Table of effective electron mass and band gap for crystals that contain nitrogen

Calculated data: effective electron mass and band gap of 9 crystals that contain nitrogen. Method: r2SCAN. Program: GPAW 26.7.0. Relaxation of the structures was done earlier, with PBEsol. The mean atomic mass is given for reference. It follows directly from the formula.

```json
[
  {"crystal": "YGa4InN6 (Cm)", "mean atomic mass (u)": 47, "electron mass (mₑ)": 0.17, "band gap (eV)": 1.730},
  {"crystal": "AlIn2N3 (R3)", "mean atomic mass (u)": 50, "electron mass (mₑ)": 0.14, "band gap (eV)": 1.012},
  {"crystal": "PtN2 (Pa-3)", "mean atomic mass (u)": 74, "electron mass (mₑ)": 0.60, "band gap (eV)": 1.714},
  {"crystal": "NaN3 (R-3m)", "mean atomic mass (u)": 16, "electron mass (mₑ)": 1.50, "band gap (eV)": 4.448},
  {"crystal": "Al2GaBN4 (Pm)", "mean atomic mass (u)": 24, "electron mass (mₑ)": 0.35, "band gap (eV)": 4.321},
  {"crystal": "CuCNO (R3m)", "mean atomic mass (u)": 26, "electron mass (mₑ)": 0.62, "band gap (eV)": 1.719},
  {"crystal": "Ga5In3N8 (Pm)", "mean atomic mass (u)": 50, "electron mass (mₑ)": 0.13, "band gap (eV)": 1.221},
  {"crystal": "ScAlB2N4 (Pm)", "mean atomic mass (u)": 19, "electron mass (mₑ)": 0.87, "band gap (eV)": 2.363},
  {"crystal": "Al2GaN3 (P-3m1)", "mean atomic mass (u)": 28, "electron mass (mₑ)": 0.36, "band gap (eV)": 3.532}
]
```

The band gap of NaN3 is 4.448 eV, the largest here. The band gap of AlIn2N3 is 1.012 eV, the smallest here. A higher mean atomic mass mostly goes with a smaller band gap in this table. An example that breaks the trend is PtN2, whose mean atomic mass of 74 u is higher than the 50 u of AlIn2N3, but whose band gap of 1.714 eV is larger than the 1.012 eV of AlIn2N3. Mean band gap: 1.321 eV for the 3 crystals that contain indium, 3.016 eV for the rest.